Outward shift of the neighbours, defect formation energy and maximum shift of a host atom of antimony vacancies

The table below holds the outward shift of the neighbours, defect formation energy and maximum shift of a host atom for 10 antimony vacancies. All values are computed with PBE in VASP 6.6.1.

```
crystal      crystal structure                                                      defect  mean outward shift of neighbours (Å)  defect formation energy (eV)  max. shift of a host atom (Å)
AlGa2Sb3                  P3m1        Sb vacancy (next to 3 Al and 1 Ga), cell of 23 atoms                                 -0.14                         3.001                          0.796
In4Sb3P                   Pmm2                  Sb vacancy (site 1 of 2), cell of 31 atoms                                 -0.16                         2.125                          0.883
Zr2Co2SbP                  R3m                                Sb vacancy, cell of 23 atoms                                  0.06                         4.769                          0.069
RuSb2                     Pnnm                                Sb vacancy, cell of 23 atoms                                  0.08                         3.005                          0.305
Sb4Te3S3                     –  Sb vacancy (next to 4 S and 2 Te), sheet, cell of 19 atoms                                  0.04                         1.688                          0.689
AlGa3Sb2As2                R3m                 Sb vacancy (next to 4 Ga), cell of 31 atoms                                 -0.06                         2.310                          0.362
Al4SbAs3                 P-43m                                Sb vacancy, cell of 31 atoms                                 -0.34                         3.414                          0.336
Al2GaSb3                  P3m1        Sb vacancy (next to 3 Al and 1 Ga), cell of 23 atoms                                 -0.13                         3.100                          0.823
Ga3Sb2P                   P3m1                  Sb vacancy (site 3 of 4), cell of 35 atoms                                 -0.80                         2.085                          2.966
Li3SbTe4                 P-43m                                Sb vacancy, cell of 31 atoms                                 -0.65                         0.902                          2.435
```

Crystals with a larger maximum shift of a host atom mostly have a lower defect formation energy. Compare the Sb vacancy in Al2GaSb3 with the Sb vacancy in AlGa3Sb2As2. With 0.823 Å against 0.362 Å, the Sb vacancy in Al2GaSb3 has a larger maximum shift of a host atom, yet its defect formation energy of 3.100 eV is higher than the 2.310 eV of the Sb vacancy in AlGa3Sb2As2. The defect formation energy ranges from 0.902 eV for the Sb vacancy in Li3SbTe4 up to 4.769 eV for the Sb vacancy in Zr2Co2SbP. The defects are neutral, and their energies are for atoms exchanged with the pure elements.